**Crystals that contain nitrogen: band gaps**

The table lists the band gaps of 15 crystals that contain nitrogen, calculated with vdW-DF2 in SIESTA 5.4.2. The crystal structures had been relaxed with PBEsol before these calculations. Unlike the other values, the mean atomic mass comes directly from the formula.

| crystal | structure | mean atomic mass (u) | band gap (eV) |
|---|---|---|---|
| KBeN | Cmce | 20.7 | 1.63 |
| Si2GeN4 | Pm | 26.4 | 3.75 |
| Si3Ge3N8 | P-6 | 29.6 | 3.34 |
| Zr3Si3N8 | P-6 | 33.6 | 2.19 |
| Sc2AlGa3N6 | P3m1 | 34.2 | 1.40 |
| YSc2Ga3N6 | C2 | 39.3 | 1.55 |
| Ti2TaNb2N5 | C2/m | 53.3 | 0.00 |
| Sn3N4 | I-43d | 58.9 | 0.48 |
| TlGe2AsN4 | I-4 | 60.1 | 0.00 |
| YTlGe2N4 | I-4 | 61.8 | 0.90 |
| TlGe2SbN4 | I-4 | 65.9 | 0.00 |
| Hf2TiN2O | I4/mmm | 74.8 | 0.00 |
| AlInSn4N2 | P-6m2 | 80.6 | 0.00 |
| VW3N4 | P3m1 | 82.3 | 0.00 |
| HfN | rock salt | 96.2 | 0.00 |

Crystals with higher mean atomic masses mostly have smaller band gaps. The trend does not always hold. YTlGe2N4 has a higher mean atomic mass than Ti2TaNb2N5 (61.8 u against 53.3 u), yet its band gap is larger: 0.90 eV compared with 0.00 eV. The 3 crystals that contain silicon have a mean band gap of 3.09 eV, the others one of 0.50 eV.